The table below lists the Young's modulus, Debye temperature, bulk modulus and density of 6 crystals that contain sulfur, as calculated with rVV10 in the unnamed plane-wave code.

| crystal | structure | Young's modulus (GPa) | elastic Debye temperature (K) | bulk modulus (GPa) | density (g/cm³) |
|---|---|---|---|---|---|
| Zn5HgS6 | P1 | 79 | 302 | 64.7 | 5.1 |
| Zn2HgS3 | P1 | 59 | 240 | 48.9 | 5.8 |
| ZnPbS2 | P6_3mc | 43 | 194 | 45.5 | 5.6 |
| GeS | R3m | 61 | 292 | 41.2 | 4.0 |
| Hg3BiSbS2Cl8 | Cm | 28 | 157 | 29.6 | 5.2 |
| Hg3Sb2S2Cl8 | C2/m | 27 | 160 | 27.7 | 4.9 |

As a rule, those crystals whose Debye temperature is higher also have a Young's modulus that is higher. An exception is Hg3Sb2S2Cl8 compared with Hg3BiSbS2Cl8. Its Debye temperature is higher: 160 K versus 157 K. Its Young's modulus is lower: 27 GPa versus 28 GPa.